### Volume per atom and estimated Vickers hardness of crystals of space group P-43m

For 12 crystals of space group P-43m, volume per atom and estimated Vickers hardness were calculated with PBEsol in VASP, and the table gives the results.

| crystal | volume per atom (Å³) | estimated Vickers hardness (GPa) |
|---|---|---|
| B4AsP3 | 12.042 | 23 |
| GaAl3N4 | 10.697 | 17 |
| AlB3P4 | 13.686 | 15 |
| Ga4P3N | 17.608 | 9 |
| Si3Ge5 | 21.614 | 8 |
| Al4AsP3 | 21.049 | 7 |
| Al4As3P | 22.273 | 6 |
| Al4SbAs3 | 24.438 | 5 |
| In4P3N | 22.580 | 5 |
| In4AsP3 | 26.075 | 5 |
| Al3InSb4 | 30.544 | 4 |
| In4Sb3As | 33.003 | 3 |

Crystals with a higher estimated Vickers hardness mostly have a smaller volume per atom. The tendency fails for B4AsP3 and GaAl3N4: estimated Vickers hardness 23 GPa against 17 GPa, volume per atom 12.042 Å³ against 10.697 Å³. The crystal with the higher estimated Vickers hardness, B4AsP3, has the larger volume per atom. Averaged over the 3 crystals that contain antimony, the volume per atom is 29.328 Å³, against 18.625 Å³ for the rest.